## Calculated volume per atom and band gap of crystals of space group I-42m

Calculated values of volume per atom and band gap for 7 crystals of space group I-42m are collected in the table. The calculations used PBEsol in VASP.

| crystal | volume per atom (Å³) | band gap (eV) |
|---|---|---|
| CdAu2SiTe4 | 30.194 | 0.000 |
| MnTl2GeTe4 | 29.360 | 0.000 |
| SrCaPb2S6 | 26.692 | 0.000 |
| ZnIn2SnSb4 | 32.861 | 0.000 |
| RbYSn2O6 | 13.042 | 1.472 |
| Li3SbS4 | 21.373 | 2.132 |
| BaSrHf2O6 | 13.906 | 3.873 |

ZnIn2SnSb4 shows the largest volume per atom here (32.861 Å³), RbYSn2O6 the smallest (13.042 Å³). In most cases, the volume per atom is smaller where the band gap is larger. Li3SbS4 runs against this: its band gap is larger than that of RbYSn2O6 (2.132 eV against 1.472 eV), yet its volume per atom, 21.373 Å³, is larger than the 13.042 Å³ of RbYSn2O6.